**Crystals with the rock-salt structure, calculated longitudinal speed of sound and mean nearest-neighbour distance**

Below are 8 crystals with the rock-salt structure with their longitudinal speed of sound and mean nearest-neighbour distance. All values were calculated with rVV10 using the unnamed code.

| crystal | longitudinal speed of sound (km/s) | mean nearest-neighbour distance (Å) |
|---|---|---|
| GeSe | 4.59 | 2.869 |
| ThN | 5.02 | 2.608 |
| TiN | 9.83 | 2.136 |
| ThC | 4.72 | 2.696 |
| CdTe | 3.27 | 3.081 |
| GeS | 5.43 | 2.754 |
| GeTe | 4.07 | 3.047 |
| ZrN | 7.85 | 2.313 |

Where the mean nearest-neighbour distance is larger, the longitudinal speed of sound is mostly lower. The tendency fails for GeS and ThN. Although GeS has the larger mean nearest-neighbour distance (2.754 Å against 2.608 Å), its longitudinal speed of sound is higher (5.43 km/s against 5.02 km/s). In the series GeS 2.754 Å, GeSe 2.869 Å, GeTe 3.047 Å, the mean nearest-neighbour distance increases at every step down the group.